Transverse speed of sound, minimum direct gap and effective hole mass of 9 crystals of three elements, from r2SCAN calculations in VASP 6.6.1. The mean atomic mass is not a calculated result. It follows from the formula.

| crystal | structure | transverse speed of sound (km/s) | minimum direct gap (eV) | hole mass (mₑ) | mean atomic mass (u) |
|---|---|---|---|---|---|
| Ga4InAs5 | I-4 | 2.84 | 0.72 | 0.10 | 76.8 |
| GaAgSe2 | I-42d | 1.77 | 0.81 | 0.25 | 83.9 |
| AlGa2As3 | P3m1 | 3.17 | 1.24 | 0.17 | 65.2 |
| Ga3AsP2 | I-4m2 | 3.36 | 1.75 | 0.19 | 57.7 |
| Ca4As2O | I4/mmm | 3.67 | 1.82 | 0.50 | 46.6 |
| SrCaTe2 | P4/mmm | 2.31 | 2.06 | 0.36 | 95.7 |
| Ba5Se4S | Immm | 2.22 | 2.47 | 0.55 | 103.5 |
| GeSnS4 | I-4 | 1.86 | 2.61 | 0.67 | 53.3 |
| Si2SnC3 | P6_3mc | 5.47 | 2.83 | 0.56 | 35.2 |

Mostly, a crystal with a higher transverse speed of sound has a lower mean atomic mass. Ga4InAs5 and GeSnS4 go against this. Ga4InAs5 has the higher transverse speed of sound (2.84 km/s against 1.86 km/s) but a higher mean atomic mass (76.8 u against 53.3 u).

A further exception: although the transverse speed of sound of Ba5Se4S (2.22 km/s) is higher than that of GaAgSe2 (1.77 km/s), the mean atomic mass of Ba5Se4S (103.5 u) is higher than that of GaAgSe2 (83.9 u). Si2SnC3 tops the table in transverse speed of sound with 5.47 km/s, and GaAgSe2 comes last with 1.77 km/s.